# Ionisation energy and band gap of films with (001) faces

For 6 films with (001) faces, the table reports the ionisation energy and band gap, computed at the PBE+D3(BJ) level in VASP. Structural relaxation was carried out separately, with PBEsol, before the properties were computed.

```json
[
  {"crystal": "GeSnO4(001)", "crystal structure": "P2_1/c", "film": "4.9 Å", "ionisation energy (eV)": 7.34, "band gap (eV)": 1.09},
  {"crystal": "ZnO(001)", "crystal structure": "rock salt", "film": "10.7 Å", "ionisation energy (eV)": 5.06, "band gap (eV)": 0.80},
  {"crystal": "Ge(001)", "crystal structure": "diamond", "film": "21.3 Å, H-capped", "ionisation energy (eV)": 4.38, "band gap (eV)": 0.50},
  {"crystal": "SiO2(001)", "crystal structure": "P4_12_12", "film": "7.0 Å", "ionisation energy (eV)": 8.08, "band gap (eV)": 3.52},
  {"crystal": "Na3AlP2(001)", "crystal structure": "Ibam", "film": "6.7 Å", "ionisation energy (eV)": 4.00, "band gap (eV)": 0.96},
  {"crystal": "SrMgO2(001)", "crystal structure": "Pnma", "film": "16.3 Å", "ionisation energy (eV)": 5.47, "band gap (eV)": 2.86}
]
```

A larger band gap goes, for most of the crystals, with a higher ionisation energy. The tendency does not hold for Na3AlP2(001) and ZnO(001). Although the band gap of Na3AlP2(001) is larger (0.96 eV compared with 0.80 eV), its ionisation energy, 4.00 eV, is lower than that of ZnO(001), 5.06 eV. Of the crystals listed, SiO2(001) has the highest ionisation energy (8.08 eV) and Na3AlP2(001) the lowest (4.00 eV).